**Table of band gap, volume per atom and formation energy: crystals that contain oxygen**

Below are band gap, volume per atom and formation energy of 18 crystals that contain oxygen, all computed with LDA in VASP 6.6.1.

| crystal | band gap (eV) | volume per atom (Å³) | formation energy (eV/atom) |
|---|---|---|---|
| SrCaZr2O6 (P4/mmm) | 3.3 | 13.65 | -3.5827 |
| La2AlGaO6 (C2/m) | 3.9 | 10.96 | -3.4453 |
| HfSiO4 (Ima2) | 4.5 | 24.56 | -3.2823 |
| Y2AlInO6 (R3) | 3.6 | 11.95 | -3.2582 |
| CaNbO3 (cubic perovskite) | 0.0 | 12.65 | -3.0433 |
| La2TiBiO6 (P4/mmm) | 0.0 | 14.18 | -2.6816 |
| TiTaPb2O6 (P4/mmm) | 0.0 | 12.42 | -2.5791 |
| HfGe3O8 (C2/m) | 2.2 | 9.92 | -2.4973 |
| ZrGe2O6 (C222) | 4.1 | 19.01 | -2.3918 |
| MgZnO2 (Imma) | 2.0 | 9.23 | -2.3809 |
| MgZnO2 (I-42d) | 2.1 | 11.98 | -2.3305 |
| Al2SeO2 (I4/mmm) | 0.0 | 12.02 | -2.1468 |
| ZnGeO3 (R-3) | 2.6 | 9.64 | -1.9555 |
| BeTeO4 (I-4) | 2.6 | 14.05 | -1.6536 |
| In2CuGeO6 (P-6m2) | 0.0 | 11.38 | -1.5930 |
| GaNO4 (P3_121) | 4.0 | 9.61 | -0.9734 |
| CdCuO2 (P3m1) | 0.0 | 12.99 | -0.8392 |
| FePdSeO (Pm) | 0.0 | 12.82 | -0.5633 |

Of all entries, HfSiO4 has the largest volume per atom (24.56 Å³) and MgZnO2 (Imma) the smallest (9.23 Å³). The volume per atom does not follow the formation energy in any clear way. With almost equal formation energies, -3.2823 eV/atom and -3.2582 eV/atom, HfSiO4 and Y2AlInO6 still differ clearly in volume per atom: 24.56 Å³ against 11.95 Å³.

Densities from LDA are usually slightly too high, because its volumes are slightly smaller than measured.